The table below lists the maximum atomic spin moment, work function, surface energy and mean nearest-neighbour distance of 11 films with (001) faces that contain oxygen, which I calculated with PBEsol in the unnamed code.

```
crystal          crystal structure    film  max. spin moment of an atom (μB)  work function (eV)  surface energy (J/m²)  mean nearest-neighbour distance (Å)
Ti3O5(001)                    Cmcm   9.9 Å                              0.00                3.18                   1.11                                1.883
HfVO4(001)                  P2_1/c  10.2 Å                              1.13                4.23                   1.09                                1.879
Mg4VO5(001)                   I4/m   6.4 Å                              2.26                2.22                   1.05                                2.103
SrNiO2(001)                   Cmcm   3.7 Å                              0.66                3.31                   1.05                                1.964
VInO3(001)                    Pnma   7.8 Å                              1.30                4.00                   0.97                                1.952
CuWO4(001)                    P2/c   7.5 Å                              0.56                7.43                   0.92                                1.815
Nb2Cu3O8(001)                  P-1  17.3 Å                              0.57                6.93                   0.92                                1.886
EuO(001)                 rock salt   9.9 Å                              6.52                2.20                   0.72                                2.396
Sr2VO4(001)                 I4/mmm  12.6 Å                              0.55                1.84                   0.68                                2.096
Sr2CrO4(001)                I4/mmm   6.3 Å                              1.47                2.54                   0.66                                2.104
Na2LiNi3O6(001)                P-1  18.6 Å                              0.73                3.50                   0.54                                1.956
```

Crystals with a larger mean nearest-neighbour distance mostly had a smaller work function. One exception was VInO3(001): its mean nearest-neighbour distance was larger than that of Ti3O5(001) (1.952 Å against 1.883 Å), yet its work function was larger (4.00 eV against 3.18 eV).